The band gap, mean nearest-neighbour distance and density of crystals that contain oxygen, as calculated

Listed below are 9 crystals that contain oxygen with their band gap, mean nearest-neighbour distance and density. All values were calculated with r2SCAN in the unnamed plane-wave code.

```json
[
  {"crystal": "Cr2CoO4", "structure": "spinel", "band gap (eV)": 1.6, "mean nearest-neighbour distance (Å)": 1.980, "density (g/cm³)": 5.18},
  {"crystal": "MgSn3O4", "structure": "Cm", "band gap (eV)": 1.3, "mean nearest-neighbour distance (Å)": 2.043, "density (g/cm³)": 5.33},
  {"crystal": "BaCaZr2O6", "structure": "I-42m", "band gap (eV)": 4.3, "mean nearest-neighbour distance (Å)": 2.203, "density (g/cm³)": 5.42},
  {"crystal": "TiTaNb2O8", "structure": "Cm", "band gap (eV)": 0.0, "mean nearest-neighbour distance (Å)": 1.913, "density (g/cm³)": 5.74},
  {"crystal": "ZnCuO2", "structure": "P3m1", "band gap (eV)": 0.0, "mean nearest-neighbour distance (Å)": 1.944, "density (g/cm³)": 5.80},
  {"crystal": "Y2HfNbO7", "structure": "Cm", "band gap (eV)": 0.0, "mean nearest-neighbour distance (Å)": 2.068, "density (g/cm³)": 6.27},
  {"crystal": "WSiGe2O8", "structure": "C2/m", "band gap (eV)": 0.2, "mean nearest-neighbour distance (Å)": 1.843, "density (g/cm³)": 7.13},
  {"crystal": "MgCuPb2O4", "structure": "P4/mmm", "band gap (eV)": 0.0, "mean nearest-neighbour distance (Å)": 2.047, "density (g/cm³)": 7.32},
  {"crystal": "Bi4SbIO4", "structure": "C2/m", "band gap (eV)": 0.0, "mean nearest-neighbour distance (Å)": 2.473, "density (g/cm³)": 9.03}
]
```

The density is highest for Bi4SbIO4 (9.03 g/cm³) and lowest for Cr2CoO4 (5.18 g/cm³). Where the band gap is larger, the density is mostly lower. This does not hold for WSiGe2O8 and TiTaNb2O8. The band gap of WSiGe2O8 is larger (0.2 eV against 0.0 eV), but its density is higher, at 7.13 g/cm³ against 5.74 g/cm³.

Calculations of this kind do not show whether all of these crystals can be made, and some of them exist only on paper.